The table below lists 15 films with (10-10) faces with their surface energy and mean nearest-neighbour distance, all calculated with PET-MAD-S 1.6 in UPET.

| crystal | crystal structure | film | surface energy (J/m²) | mean nearest-neighbour distance (Å) |
|---|---|---|---|---|
| VBe2(10-10) | P6_3/mmc | 7.5 Å | 2.982 | 2.226 |
| AlAgO2(10-10) | R-3m | 6.7 Å | 2.635 | 1.896 |
| Al5GaN6(10-10) | P31m | 14.1 Å | 2.458 | 1.858 |
| HfN(10-10) | NiAs type | 8.1 Å | 2.458 | 2.202 |
| Al5W(10-10) | P6_322 | 8.5 Å | 2.206 | 2.656 |
| VMoN2(10-10) | P-3m1 | 4.8 Å | 2.107 | 2.006 |
| TaSiC2(10-10) | P6_3mc | 13.9 Å | 1.772 | 1.928 |
| Al6CuPt2(10-10) | P-3m1 | 10.8 Å | 1.679 | 2.462 |
| Ag(10-10) | hcp | 12.4 Å | 0.952 | 2.864 |
| NiCuSb2(10-10) | P-3m1 | 7.0 Å | 0.717 | 2.499 |
| NiS(10-10) | NiAs type | 5.9 Å | 0.383 | 2.299 |
| CdS(10-10) | wurtzite | 3.6 Å | 0.345 | 2.454 |
| MgTe(10-10) | wurtzite | 11.9 Å | 0.339 | 2.744 |
| GaSe(10-10) | NiAs type | 13.0 Å | 0.264 | 2.665 |
| HgTe(10-10) | wurtzite | 8.0 Å | 0.160 | 2.773 |

Crystals with a higher surface energy mostly have a smaller mean nearest-neighbour distance, although this is a tendency rather than a strict rule. An exception appears with Al5W(10-10) and NiS(10-10). The mean nearest-neighbour distance of Al5W(10-10) is larger (2.656 Å, against 2.299 Å for NiS(10-10)), even though Al5W(10-10) has the higher surface energy (2.206 J/m², against 0.383 J/m²).